Listed here are density of states near the Fermi level, degree of spin polarisation near the Fermi level and net spin moment per atom for 18 crystals of space group P4/mmm. They were obtained from calculations with VASP at the PBE level.

\begin{tabular}{lrrr}
\hline
crystal & DOS within 0.2 eV of the Fermi level (states/eV per atom) & degree of spin polarisation (\%) & net moment per atom (μB) \\
\hline
InFe2Co & 0.848 & 65.36 & 1.6 \\
Sr2VMnO6 & 0.210 & 23.69 & 0.3 \\
Mn5Pt2Re & 0.783 & 6.00 & 0.4 \\
CuHg2Ru & 0.711 & 49.56 & 0.3 \\
Ru6SiGe & 1.689 & 6.40 & 0.1 \\
Cr6CoRuN2 & 1.327 & 6.77 & 0.1 \\
Ba2TaRuO6 & 0.290 & 37.70 & 0.1 \\
AlFe2Co & 0.848 & 68.59 & 1.5 \\
HfMoSe4 & 0.454 & 15.52 & 0.3 \\
NiAgPt2 & 0.988 & 27.13 & 0.3 \\
TiCrPb2O6 & 0.315 & 100.00 & 0.2 \\
Sr2MnOsO6 & 0.442 & 33.29 & 0.3 \\
Fe5Co3Pt2 & 0.755 & 58.56 & 2.0 \\
NaGdGa6 & 0.505 & 5.57 & 0.9 \\
ScCo2CuS4 & 0.729 & 0.80 & 0.1 \\
Ba3NiP2O & 0.682 & 19.75 & 0.1 \\
Mn4Ni5Pt & 0.845 & 6.07 & 1.7 \\
Fe2NiRh & 1.032 & 73.88 & 1.9 \\
\hline
\end{tabular}

Ru6SiGe has the highest density of states near the Fermi level in this set (1.689 states/eV per atom). The lowest value is that of Sr2VMnO6 (0.210 states/eV per atom). No clear relation between the net spin moment per atom and the density of states near the Fermi level is apparent in this table.